## Calculated maximum zone-centre phonon frequency without LO shift and elastic constant C12 for crystals that contain lead

The table below lists maximum zone-centre phonon frequency without LO shift and elastic constant C12 for 11 crystals that contain lead. All values were calculated with PET-OMAD-S in UPET 0.3.1.

| crystal | structure | max. phonon at Γ, no LO shift (cm⁻¹) | C12 (GPa) |
|---|---|---|---|
| BaPb3Se2S2 | R-3m | 207.8 | 27.47 |
| PdPtPbSb | P3m1 | 188.4 | 94.58 |
| Ag2PbAsP | P4mm | 189.8 | 50.38 |
| Sn4PbSe5 | I4/mmm | 134.1 | 60.08 |
| Ge6SnPb5 | P-4m2 | 206.2 | 26.63 |
| Si3Ge4Pb | P3m1 | 375.9 | 43.31 |
| YCdPb | half-Heusler | 147.9 | 45.03 |
| PtRhPb4 | I422 | 142.8 | 64.97 |
| Ge2SnPb | P3m1 | 209.6 | 34.50 |
| Pb2HN | R-3m | 357.5 | 24.95 |
| Pb4TeSeS2 | R3m | 206.4 | 25.76 |

Elastic constant C12 and maximum zone-centre phonon frequency without LO shift mostly move in opposite directions. Where the elastic constant C12 is higher, the maximum zone-centre phonon frequency without LO shift is usually lower. Si3Ge4Pb is one case that doesn't fit. Its elastic constant C12 of 43.31 GPa is higher than the 25.76 GPa of Pb4TeSeS2. Its maximum zone-centre phonon frequency without LO shift of 375.9 cm⁻¹ is higher than the 206.4 cm⁻¹ of Pb4TeSeS2. The maximum zone-centre phonon frequency without LO shift ranges from 134.1 cm⁻¹ for Sn4PbSe5 to 375.9 cm⁻¹ for Si3Ge4Pb.